For 6 point defects in crystals that contain arsenic, the table gives the substitution energy and density of states near the Fermi level calculated with PBE+D3(BJ) in VASP.

| crystal | crystal structure | defect | substitution energy (eV) | DOS within 0.4 eV of the Fermi level (states/eV per atom) |
|---|---|---|---|---|
| RhAsI | P3m1 | Ge-doped, cell of 27 atoms | 0.236 | 0.45 |
| As | Cmce | Ge-doped, cell of 24 atoms | 0.397 | 0.18 |
| As4P | Cm | Sb-doped, cell of 30 atoms | 0.223 | 0.15 |
| SbAs7 | Pm | Ge-doped, cell of 32 atoms | -0.017 | 0.17 |
| Sb2AsS2 | C2/m | Te-doped, cell of 30 atoms | 0.173 | 0.11 |
| TaAsCl | P-6m2 | Te-doped, cell of 24 atoms | 0.838 | 0.46 |

The table shows a tendency for a higher density of states near the Fermi level to go along with a higher substitution energy. Not every pair follows this. For Ge-doped RhAsI, the density of states near the Fermi level is higher than for Ge-doped As (0.45 states/eV per atom against 0.18 states/eV per atom), but the substitution energy is lower (0.236 eV against 0.397 eV). The highest substitution energy in the table belongs to Te-doped TaAsCl (0.838 eV), the lowest to Ge-doped SbAs7 (-0.017 eV).

The defects are neutral, and their energies are for atoms exchanged with the pure elements.